**Volume per atom and density for crystals of space group C2/m that contain tellurium: calculated values**

Here we have 7 crystals of space group C2/m that contain tellurium. Their volume per atom and density were computed with vdW-DF-cx, using SIESTA 5.4.2. The mean atomic mass column is not a result of the calculations but follows from the formula.

| crystal | volume per atom (Å³) | density (g/cm³) | mean atomic mass (u) |
|---|---|---|---|
| Ge6Te3Se2S | 24.382 | 5.724 | 84.0 |
| NbPt2Te6 | 26.337 | 8.748 | 138.7 |
| As2Te3 | 28.195 | 6.274 | 106.5 |
| InTe | 31.190 | 6.453 | 121.2 |
| InSbTe3 | 31.418 | 6.547 | 123.9 |
| Hg2Pb3Te5 | 31.470 | 8.763 | 166.1 |
| GeSnSb4Te8 | 31.895 | 6.319 | 121.4 |

There is a clear tendency in the table for a higher density to come with a higher mean atomic mass. Look at InTe and GeSnSb4Te8 to see that the rule is not strict: InTe has a higher density (6.453 g/cm³ against 6.319 g/cm³), but a lower mean atomic mass (121.2 u against 121.4 u). For the density, the extremes are Hg2Pb3Te5 (8.763 g/cm³) and Ge6Te3Se2S (5.724 g/cm³).